Computed formation energy and volume per atom of selected crystals of two elements

The table lists the formation energy and volume per atom of 12 crystals of two elements, calculated with r2SCAN in the unnamed plane-wave code.

```
crystal          formation energy (eV/atom)  volume per atom (Å³)
LiPt5 (P6/mmm)                      −0.1337                 17.51
MgPd3 (I4/mmm)                      −0.4683                 15.24
In4Au (I4/mmm)                      −0.0602                 23.98
ZrSi2 (Fddd)                        −0.5317                 16.59
V3N (P6_322)                        −0.7691                 11.36
Zr3C2 (R-3c)                        −0.7729                 15.48
Al2Os (Pnma)                        −0.5029                 13.94
GeO2 (P6_322)                       −1.7040                 17.52
CoF2 (P4_2/mnm)                     −2.2548                 11.54
RuW (Imma)                           0.1255                 14.75
MgIn2 (Cmmm)                        −0.0425                 24.24
TaSi2 (P6/mmm)                       0.0743                 14.47
```

The volume per atom shows no systematic dependence on the formation energy among these crystals. With 0.1255 eV/atom, RuW shows the highest formation energy of the crystals listed, whereas CoF2 shows the lowest formation energy, −2.2548 eV/atom.